## Outward shift of the neighbours, maximum shift of a host atom, gap between filled and empty levels and defect formation energy of point defects in crystals that contain tin

Let me start with what is in the table: 19 point defects in crystals that contain tin and their outward shift of the neighbours, maximum shift of a host atom, gap between filled and empty levels and defect formation energy, each value from a VASP 6.6.1 calculation with PBE.

\begin{tabular}{lrrrrrr}
\hline
crystal & crystal structure & defect & mean outward shift of neighbours (Å) & max. shift of a host atom (Å) & gap between filled and empty levels (eV) & defect formation energy (eV) \\
\hline
BaSnO3 & cubic perovskite & Ba vacancy, cell of 39 atoms & 0.12 & 0.1 & 0.000 & 8.5 \\
Sn3N4 & Fd-3m & Sn vacancy (4-fold site), cell of 27 atoms & 0.15 & 0.1 & 0.000 & 7.4 \\
Si7SnC8 & Pm & Si vacancy (site 1 of 7), cell of 31 atoms & 0.23 & 0.3 & 0.153 & 6.9 \\
Mg4Si3SnN8 & C2 & Mg-on-Si antisite (site 2 of 2), cell of 32 atoms & 0.27 & 0.3 & 0.000 & 4.9 \\
GeSn3O8 & Immm & O vacancy (site 3 of 3), cell of 23 atoms & -0.07 & 0.2 & 0.561 & 3.7 \\
Si5Ge6Sn & Pm & Ge vacancy (site 5 of 6), cell of 23 atoms & -0.16 & 0.3 & 0.000 & 3.2 \\
Si2Sn & Imm2 & Sn vacancy, cell of 29 atoms & -0.39 & 0.7 & 0.000 & 3.2 \\
Si7Sn & P-43m & Si vacancy (next to 4 Si), cell of 31 atoms & -0.26 & 0.5 & 0.000 & 2.6 \\
RbKSn2O3 & R-3m & Rb vacancy, cell of 27 atoms & 0.16 & 0.2 & 0.000 & 2.4 \\
MgSn2Se2S & P-3m1 & Mg vacancy, cell of 23 atoms & 0.17 & 0.3 & 0.183 & 2.2 \\
TiNiSn & half-Heusler & Ni vacancy, cell of 23 atoms & -0.05 & 0.1 & 0.158 & 2.2 \\
MgCdSn2O6 & R3 & Mg-on-Sn antisite (site 1 of 2), cell of 40 atoms & 0.02 & 0.1 & 0.000 & 1.8 \\
Sn2SeS3 & Imm2 & S vacancy (site 2 of 3), cell of 23 atoms & 0.12 & 0.5 & 0.388 & 1.2 \\
HfGe2SnO8 & I-4 & Sn-on-Ge antisite (site 1 of 2), cell of 24 atoms & 0.17 & 0.2 & 2.260 & 0.6 \\
Si5Sn & P2/m & Sn-on-Si antisite (site 2 of 5), cell of 24 atoms & 0.18 & 0.2 & 0.000 & 0.4 \\
Si4GeSn & Imm2 & Sn-on-Ge antisite, cell of 30 atoms & 0.14 & 0.2 & 0.331 & 0.3 \\
Zn2GeSnO6 & R3 & Sn-on-Ge antisite, cell of 40 atoms & 0.12 & 0.1 & 1.249 & 0.1 \\
Sn4Se3S5 & R3m & Se-on-S antisite (site 3 of 3), cell of 24 atoms & 0.01 & 0.0 & 0.624 & 0.0 \\
MnSnO3 & R-3 & Mn-on-Sn antisite, cell of 40 atoms & -0.13 & 0.2 & 0.325 & -0.3 \\
\hline
\end{tabular}

There is no obvious connection in this table between the defect formation energy of a crystal and its outward shift of the neighbours. Nothing in the table has an outward shift of the neighbours above that of the Mg-on-Si antisite in Mg4Si3SnN8, 0.27 Å, or below that of the Sn vacancy in Si2Sn, -0.39 Å. Every defect is neutral. Its energy is for atoms exchanged with the pure elements.